The calculations cover 18 crystals of space group R3m. They were run with PBE in VASP 6.6.1. The table collects the resulting density, volume per atom, band gap and effective hole mass.

```
crystal      density (g/cm³)  volume per atom (Å³)  band gap (eV)  hole mass (mₑ)
Si9Ge5                  3.40                 21.49          0.477            0.15
ZnCd4Se5                5.29                 28.55          0.503            0.16
Al7Sb5As2               3.97                 28.30          0.337            0.17
Zn7CdTe8                5.45                 30.32          0.804            0.28
Mg2BeCd2Te5             4.66                 32.77          1.342            0.32
KScTeS                  3.64                 27.81          0.755            0.34
Lu2ScInN4               9.14                 12.85          0.936            0.41
MgZn3HgS5               4.38                 22.02          0.935            0.48
Sc4AlIn2N7              5.50                 11.53          0.992            0.54
MgZn3CdS5               3.74                 21.90          1.581            0.55
Y2Sc2GaN5               5.44                 12.44          0.436            0.60
HfSi4GeN8               5.85                  9.64          1.461            0.63
ZrSiC2                  4.42                 13.46          1.003            0.83
KAgIBr                  4.34                 33.84          2.125            0.87
Tl3AsS3                 6.38                 29.15          1.219            0.99
ScZn3InO6               5.28                 12.92          1.279            1.49
Hf2SiGeO8               3.31                 24.47          4.463            2.13
ZnAlInO4                5.54                 11.62          1.748            2.45
```

- The effective hole mass is largest for ZnAlInO4 (2.45 mₑ). It is smallest for Si9Ge5 (0.15 mₑ).
- The effective hole mass and the band gap tend to go together. A larger effective hole mass mostly comes with a larger band gap.
- An exception appears with Y2Sc2GaN5 and Mg2BeCd2Te5. Of the two, Y2Sc2GaN5 has the larger effective hole mass: 0.60 mₑ versus 0.32 mₑ. Its band gap, however, is smaller: 0.436 eV versus 1.342 eV.
- Likewise, compare Tl3AsS3 with MgZn3CdS5. The effective hole mass of Tl3AsS3 is 0.99 mₑ, and that of MgZn3CdS5 is 0.55 mₑ. The larger effective hole mass belongs to Tl3AsS3. The band gap of Tl3AsS3 is nevertheless smaller, with 1.219 eV against 1.581 eV.
- Among the crystals that contain oxygen, 3 in all, the mean effective hole mass is 2.02 mₑ. Among the remaining ones it is 0.49 mₑ.